The following table contains calculated maximum gap near the Fermi level and distance to the site's neighbours for 18 silicon-doped crystals. The calculations used r2SCAN as implemented in the unnamed code.

| crystal | crystal structure | defect | max. gap near the Fermi level (eV) | mean distance to neighbours (Å) |
|---|---|---|---|---|
| RbGaSbH | P3m1 | Si-doped, cell of 36 atoms | 1.145 | 2.4679 |
| GaIn3As2P2 | R3m | Si-doped, cell of 32 atoms | 0.630 | 2.4776 |
| In2HgS4 | I4_1/amd | Si-doped, cell of 28 atoms | 0.604 | 2.4033 |
| AlGa2In3P6 | P31m | Si-doped, cell of 36 atoms | 1.496 | 2.2836 |
| BaO2 | I4/mmm | Si-doped, cell of 24 atoms | 1.134 | 1.6541 |
| CdAs2 | I4_122 | Si-doped, cell of 24 atoms | 0.623 | 2.4885 |
| Ga5InN6 | P3m1 | Si-doped, cell of 36 atoms | 0.708 | 1.7888 |
| Ge2N2O | Cmc2_1 | Si-doped, cell of 40 atoms | 3.509 | 1.7086 |
| SnS2 | Fd-3m | Si-doped, cell of 24 atoms | 1.322 | 2.3567 |
| ScGaIn2O6 | R3 | Si-doped, cell of 40 atoms | 2.896 | 1.8435 |
| AlIn5As6 | Cm | Si-doped, cell of 24 atoms | 0.290 | 2.5537 |
| ZnSnP2 | I-42d | Si-doped, cell of 32 atoms | 0.927 | 2.4828 |
| MgSe | rock salt | Si-doped, cell of 54 atoms | 0.869 | 2.7688 |
| Al5In2As4P3 | R3m | Si-doped, cell of 42 atoms | 1.495 | 2.4689 |
| GaIn2As3 | Imm2 | Si-doped, cell of 30 atoms | 0.330 | 2.4975 |
| Al3Ga2As5 | R3m | Si-doped, cell of 30 atoms | 0.973 | 2.4109 |
| InCdSbTe | R3m | Si-doped, cell of 28 atoms | 0.548 | 2.5838 |
| ZnTe | wurtzite | Si-doped, cell of 36 atoms | 1.678 | 2.4027 |

- The maximum gap near the Fermi level tends to fall as the distance to the site's neighbours rises across the table.
- Si-doped Al5In2As4P3 and Si-doped Ga5InN6 are one exception. Si-doped Al5In2As4P3 has the larger distance to the site's neighbours of the two, 2.4689 Å compared with 1.7888 Å, while its maximum gap near the Fermi level, 1.495 eV, is larger than that of Si-doped Ga5InN6, 0.708 eV.
- The 3 crystals that contain oxygen have a mean distance to the site's neighbours of 1.7354 Å, the others a mean of 2.4290 Å.